I ran r2SCAN calculations in the unnamed code for 13 films with (100) faces that contain palladium. The table gives the resulting work function and mean nearest-neighbour distance for each of them.

```
crystal             crystal structure                     film  work function (eV)  mean nearest-neighbour distance (Å)
Ba2PdO3(100)                        –  10 Å, Ba at the surface               2.360                                 2.20
Ba6Sr4Pd5O15(100)                   –  10 Å, Sr at the surface               2.744                                 2.20
Ba6Pd5Pb4O15(100)                   –  10 Å, Pb at the surface               4.096                                 2.19
Sr3Zn3Au11Pd4(100)                  –  11 Å, Pd at the surface               4.099                                 2.74
Ag3Pd(100)                     I4/mmm                   10.3 Å               4.449                                 2.81
ZrPd7As2(100)                  I4/mmm                    4.0 Å               4.598                                 2.52
Al2InPd6Sb3(100)                    –   8 Å, Al at the surface               4.647                                 2.64
TaPd8(100)                     I4/mmm                    8.2 Å               4.702                                 2.69
Hf3PdSi4(100)                       –  14 Å, Pd at the surface               4.784                                 2.53
AgPd3(100)                     I4/mmm                    5.8 Å               4.930                                 2.75
PdSe2(100)                       Pa-3                    9.5 Å               4.984                                 2.45
PdSi(100)                        Pnma                    5.5 Å               5.027                                 2.40
Co3Pd2PtSO5(100)                    –   13 Å, S at the surface               5.345                                 1.93
```

I find no clear connection between work function and mean nearest-neighbour distance among these crystals. I find Ba6Pd5Pb4O15(100) and Sr3Zn3Au11Pd4(100) nearly matched in work function (4.096 eV, 4.099 eV), while their mean nearest-neighbour distance values (2.19 Å, 2.74 Å) are clearly different.